Crystals of space group C2/m, computed bulk modulus, effective hole mass, Poisson's ratio and Young's modulus

Below are 12 crystals of space group C2/m. For each, bulk modulus, effective hole mass, Poisson's ratio and Young's modulus were calculated with PBE+D3(BJ), using the unnamed plane-wave code.

| crystal | bulk modulus (GPa) | hole mass (mₑ) | Poisson's ratio | Young's modulus (GPa) |
|---|---|---|---|---|
| MgCdH4O4 | 51.3 | 1.203 | 0.2492 | 77.2 |
| HfPt3S8 | 43.0 | 0.961 | 0.2538 | 63.5 |
| Ti2Cd2P3Cl3 | 38.0 | 0.741 | 0.3044 | 44.6 |
| ZrHf2Se2S4 | 37.1 | 0.510 | 0.2089 | 64.8 |
| ZrPtS4 | 36.7 | 0.593 | 0.2981 | 44.4 |
| HfSn3Se2S6 | 34.5 | 0.389 | 0.2446 | 52.9 |
| As2Se3 | 33.8 | 0.265 | 0.1999 | 60.8 |
| As2S3 | 32.1 | 0.409 | 0.1911 | 59.4 |
| GaInSe2 | 29.4 | 0.265 | 0.2349 | 46.8 |
| CaMg3Cl8 | 20.2 | 1.280 | 0.2619 | 28.8 |
| Ca3MgCl8 | 18.0 | 1.296 | 0.2656 | 25.3 |
| LiAsI4 | 17.3 | 0.859 | 0.2494 | 25.9 |

Sorted by Poisson's ratio, the crystals show a mostly rising effective hole mass. A crystal with a higher Poisson's ratio usually has a larger effective hole mass. ZrPtS4 and MgCdH4O4 break the trend. The Poisson's ratio is higher for ZrPtS4 (0.2981) than for MgCdH4O4 (0.2492). The effective hole mass is smaller for ZrPtS4 (0.593 mₑ) than for MgCdH4O4 (1.203 mₑ). The crystals that contain magnesium number 3. Their effective hole mass is 1.260 mₑ on average, against 0.555 mₑ for the others.